Calculated values of density and volume per atom for 11 crystals of space group Pm that contain nitrogen are collected in the table. The calculations used PBE in VASP 6.6.1. Only the formula is needed for the mean atomic mass, so this column is not a calculated result. Compared with measurement, PBE usually overestimates volumes slightly and therefore underestimates densities slightly.

<table>
<tr><th>crystal</th><th>density (g/cm³)</th><th>mean atomic mass (u)</th><th>volume per atom (Å³)</th></tr>
<tr><td>ZrNb2N4</td><td>6.4</td><td>47.6</td><td>12.3</td></tr>
<tr><td>Ga4AsN3</td><td>5.7</td><td>49.5</td><td>14.3</td></tr>
<tr><td>La3AlN4</td><td>5.5</td><td>62.5</td><td>18.8</td></tr>
<tr><td>Ga4PN3</td><td>5.3</td><td>44.0</td><td>13.8</td></tr>
<tr><td>AlGa3N2</td><td>5.1</td><td>44.0</td><td>14.2</td></tr>
<tr><td>CaGe3N</td><td>5.0</td><td>54.4</td><td>18.0</td></tr>
<tr><td>Ca2Sn2N</td><td>4.7</td><td>66.3</td><td>23.6</td></tr>
<tr><td>Al4As3N</td><td>3.7</td><td>43.3</td><td>19.6</td></tr>
<tr><td>ScAl3N4</td><td>3.3</td><td>22.7</td><td>11.6</td></tr>
<tr><td>Si3C3N8</td><td>3.3</td><td>16.6</td><td>8.4</td></tr>
<tr><td>MgSi3N</td><td>2.5</td><td>24.5</td><td>16.3</td></tr>
</table>

A tendency is clear: where the volume per atom is larger, the mean atomic mass is mostly higher too. Against the trend, the mean atomic mass of Al4As3N (43.3 u) is lower than that of Ga4AsN3 (49.5 u), even though the volume per atom of Al4As3N is larger, 19.6 Å³ against 14.3 Å³. Looking at the volume per atom alone, the range runs from 8.4 Å³ for Si3C3N8 to 23.6 Å³ for Ca2Sn2N.